# Table of minimum direct gap, ionisation energy and electron affinity for films with (110) faces

The values of minimum direct gap, ionisation energy and electron affinity in this table are calculated, not measured. They come from PBE runs in VASP for 8 films with (110) faces. The geometries used here come from an earlier relaxation with PBEsol.

| crystal | crystal structure | film | minimum direct gap (eV) | ionisation energy (eV) | electron affinity (eV) |
|---|---|---|---|---|---|
| Ba3Ca2S5(110) | – | 11 Å, Ca at the surface | 1.4 | 4.5 | 3.074 |
| CdTe(110) | zinc blende | 9.2 Å | 1.5 | 5.2 | 3.741 |
| Lu2Si2O7(110) | C2/m | 15.8 Å | 4.2 | 6.6 | 2.389 |
| Ge2Sb2Te5(110) | P-1 | 10.1 Å | 0.3 | 4.6 | 4.384 |
| Zn2SO(110) | P4/mmm | 4.7 Å | 2.0 | 5.7 | 4.340 |
| AlN(110) | zinc blende | 7.7 Å | 2.7 | 5.5 | 3.166 |
| SiGe(110) | zinc blende | 11.7 Å, H-capped | 1.0 | 4.5 | 3.491 |
| GaN(110) | zinc blende | 8.0 Å | 1.7 | 5.7 | 4.189 |

Sorting by minimum direct gap roughly sorts by ionisation energy in the same direction. The match is not exact. Ba3Ca2S5(110) has a larger minimum direct gap than Ge2Sb2Te5(110), at 1.4 eV against 0.3 eV. Yet its ionisation energy is lower, at 4.5 eV against 4.6 eV. The minimum direct gap is largest for Lu2Si2O7(110), with 4.2 eV. It is smallest for Ge2Sb2Te5(110), with 0.3 eV.